# Calculated bulk modulus, effective hole mass and Young's modulus of crystals of space group P-43m

Tblite 0.8.0 calculations with GFN1-xTB gave the bulk modulus, effective hole mass and Young's modulus of the 6 crystals of space group P-43m tabulated below.

```
crystal,bulk modulus (GPa),hole mass (mₑ),Young's modulus (GPa)
NaAg3Cl4,30.38,2.1,8.6
Ag4Br3Cl,37.77,1.3,15.1
Ag3AuCl4,43.15,1.7,15.6
NaAg3I4,33.98,0.7,19.3
Si3PbC4,180.31,1.3,276.2
SiC7,393.30,0.6,683.9
```

Where the effective hole mass is larger, the Young's modulus is mostly lower. The tendency fails for Ag3AuCl4 compared with Ag4Br3Cl: effective hole mass 1.7 mₑ against 1.3 mₑ, yet Young's modulus 15.6 GPa against 15.1 GPa, so its Young's modulus is higher despite its larger effective hole mass. The 3 crystals that contain chlorine have a mean effective hole mass of 1.7 mₑ, the others one of 0.9 mₑ. The effective hole mass is largest for NaAg3Cl4 and smallest for SiC7, at 2.1 mₑ and 0.6 mₑ.